**Calculated minimum direct gaps, crystals that contain aluminium**

The minimum direct gaps given here for 13 crystals that contain aluminium came from DSH calculations run in VASP. All crystal structures came from an earlier relaxation with r2SCAN. No calculation was needed for the mean atomic mass, which followed from the formula.

```
crystal     structure  minimum direct gap (eV)  mean atomic mass (u)
AlAgS2       P6_3/mmc                      3.2                  49.7
Al2Cu2TeS3         C2                      2.9                  50.6
AlP          P4_2/mnm                      2.8                  29.0
BaZrAl2O6      P4/mmm                      4.3                  37.9
LiAlO2           R-3m                     10.6                  16.5
AlAgS2           R-3m                      3.3                  49.7
Ca2AlAgTe4      I-42m                      3.2                  90.7
ScAl3N4          P3m1                      5.0                  22.7
AlAgSe2      P6_3/mmc                      2.2                  73.2
Zn2AlAgTe4      I-42m                      2.3                  97.0
AlAgO2           R-3m                      5.0                  41.7
GaAl3N4          P3m1                      5.4                  25.8
BaHfAl2O6      P4/mmm                      4.7                  46.6
```

LiAlO2 came out with the largest minimum direct gap (10.6 eV), while AlAgSe2 had the smallest (2.2 eV). A higher mean atomic mass tended to go with a smaller minimum direct gap in this table. An example that did not follow was AlAgS2 (R-3m) against AlP. The mean atomic mass was 49.7 u for AlAgS2 (R-3m) and 29.0 u for AlP, yet the minimum direct gap of AlAgS2 (R-3m) (3.3 eV) was larger than that of AlP (2.8 eV). The mean minimum direct gap was 6.2 eV for the 4 crystals that contain oxygen and 3.4 eV for the rest.